### A comparison of change in volume per atom, maximum gap near the Fermi level and maximum atomic spin moment across point defects in crystals that contain oxygen

Listed below are 6 point defects in crystals that contain oxygen, each with its change in volume per atom, maximum gap near the Fermi level and maximum atomic spin moment, all calculated with PW91 as implemented in SIESTA.

| crystal | crystal structure | defect | change in volume (%) | max. gap near the Fermi level (eV) | max. spin moment of an atom (μB) |
|---|---|---|---|---|---|
| NaRhO2 | R-3m | 25% Mg, −3% biaxial strain in the (0001) plane | −2.39 | 0.33 | 0.8 |
| PdSeO4 | C2/c | 16.7% Ag | −0.22 | 0.82 | 0.3 |
| ZrTiPb2O6 | Amm2 | 8.33% N | 0.15 | 1.50 | 0.7 |
| ZrHf2TiO8 | Pmm2 | N-doped, cell of 24 atoms | 0.69 | 1.82 | 0.7 |
| ScNbPb2O6 | Amm2 | 8.33% N | 0.77 | 1.83 | 0.7 |
| Zn2SiO4 | I-42d | In-doped, cell of 28 atoms | 5.33 | 2.13 | 0.2 |

The change in volume per atom and the maximum gap near the Fermi level place the crystals in precisely the same order. Within this set, the largest maximum gap near the Fermi level belongs to In-doped Zn2SiO4 (2.13 eV), while the smallest maximum gap near the Fermi level is found for NaRhO2 with 25% Mg (0.33 eV).